The table lists the band gap and mean nearest-neighbour distance of 16 crystals of space group R3c, calculated with r2SCAN in the unnamed plane-wave code.

| crystal | band gap (eV) | mean nearest-neighbour distance (Å) |
|---|---|---|
| CaHgI3 | 0.000 | 3.178 |
| SrHgBr3 | 0.000 | 3.036 |
| CaHgCl3 | 0.000 | 2.780 |
| NaNbSe3 | 0.854 | 2.512 |
| KTaS3 | 0.957 | 2.465 |
| SrHgF3 | 0.000 | 2.435 |
| GaInS3 | 0.827 | 2.414 |
| HgPbF3 | 0.000 | 2.407 |
| CaHgF3 | 0.000 | 2.304 |
| YInO3 | 3.304 | 2.155 |
| InBiO3 | 3.539 | 2.151 |
| HfCdO3 | 3.063 | 2.087 |
| MgZrO3 | 5.315 | 2.040 |
| AlBiO3 | 3.451 | 1.955 |
| ZnGeO3 | 2.455 | 1.892 |
| MgTiO3 | 3.892 | 1.888 |

On the whole, the band gap tends to be smaller where the mean nearest-neighbour distance is larger. NaNbSe3 does not follow this pattern: its mean nearest-neighbour distance is larger than that of CaHgF3 (2.512 Å against 2.304 Å), yet its band gap is larger (0.854 eV against 0.000 eV).

Likewise, InBiO3 has a larger mean nearest-neighbour distance than ZnGeO3 (2.151 Å and 1.892 Å respectively), although its band gap, 3.539 eV, is larger than the 2.455 eV found for ZnGeO3. Crystals that contain oxygen, of which there are 7, have a mean band gap of 3.574 eV. The rest average 0.293 eV.